The band gap, lattice parameter a and formation energy of crystals of space group Fd-3m as calculated

I used VASP 6.6.1 with rSCAN to calculate the band gap, lattice parameter a and formation energy of 9 crystals of space group Fd-3m. The table collects the results.

| crystal | band gap (eV) | a (Å) | formation energy (eV/atom) |
|---|---|---|---|
| Sc2Si2O7 | 4.3 | 9.2819 | −3.43 |
| Al2Si2O7 | 4.6 | 8.9729 | −2.90 |
| V2Si2O7 | 1.5 | 9.1037 | −2.82 |
| Hf3N4 | 1.3 | 9.0077 | −1.98 |
| Zr3N4 | 1.0 | 9.1303 | −1.82 |
| SnS2 | 1.5 | 10.4193 | −0.49 |
| SnSe2 | 0.6 | 10.9328 | −0.41 |
| SnTe2 | 0.0 | 11.7446 | −0.12 |
| Sn3N4 | 1.0 | 9.0277 | −0.01 |

In this table the largest band gap belongs to Al2Si2O7, with 4.6 eV, and the smallest band gap to SnTe2, with 0.0 eV. Where the band gap is larger, the formation energy tends to be lower. I note SnS2 and Hf3N4 as one departure from the rule. The band gap of SnS2 (1.5 eV) is larger than that of Hf3N4 (1.3 eV), and still its formation energy, −0.49 eV/atom, is higher than −1.98 eV/atom. The 3 crystals that contain oxygen have a mean band gap of 3.5 eV, the others one of 0.9 eV. The band gap drops steadily as the changing element moves down its group (SnS2 1.5 eV, SnSe2 0.6 eV, SnTe2 0.0 eV).